I calculated the minimum direct gaps of 19 crystals that contain oxygen with HSE06@PBE, using GPAW, and put the results in the table below. The structures were relaxed beforehand with PBEsol, not with the method used for these values. The mean atomic mass in the table is taken from the formula and is not a calculation result.

| crystal | mean atomic mass (u) | minimum direct gap (eV) |
|---|---|---|
| Mg3CdHg4O8 (Pm) | 69.73 | 0.79 |
| BaZrSeO2 (P4/mmm) | 67.90 | 3.32 |
| BaSn2PbO6 (Imm2) | 67.79 | 3.23 |
| TaSbO5 (Pm) | 54.67 | 3.73 |
| BaGeO3 (P6_3mc) | 51.59 | 5.45 |
| BaCaSn2O6 (Imm2) | 51.08 | 3.31 |
| SnO2 (P3_221) | 50.24 | 3.29 |
| SnO2 (C2) | 50.24 | 4.08 |
| Na2TaNbO6 (R-3) | 41.58 | 4.24 |
| MgZn4CdO6 (P3m1) | 41.19 | 1.80 |
| ZnO (P4_2/mnm) | 40.69 | 2.56 |
| Ba2CaB2O6 (C2/m) | 39.30 | 6.01 |
| RbClO3 (P2_1/m) | 33.78 | 7.22 |
| LiNbO3 (R-3) | 29.57 | 5.91 |
| Mg2SO (P4/mmm) | 24.17 | 4.62 |
| Al2O3 (Cmcm) | 20.39 | 6.41 |
| GeC3O8 (C2) | 19.72 | 6.03 |
| NaO (P-62m) | 19.49 | 4.41 |
| AlBO3 (R-3c) | 17.16 | 8.10 |

The mean atomic mass and the minimum direct gap run against each other fairly well: a higher mean atomic mass mostly means a smaller minimum direct gap, with some exceptions. It doesn't hold for every pair. For TaSbO5 I get a mean atomic mass of 54.67 u and a minimum direct gap of 3.73 eV, for MgZn4CdO6 a mean atomic mass of 41.19 u and a minimum direct gap of 1.80 eV, so TaSbO5 has the higher mean atomic mass but its minimum direct gap is larger. The minimum direct gap ranges from 0.79 eV for Mg3CdHg4O8 up to 8.10 eV for AlBO3. The mean minimum direct gap is 2.40 eV among the 3 crystals that contain magnesium, against 4.83 eV among those that don't. Whether all of these crystals can be made is not something these calculations show. Some of them exist only on paper.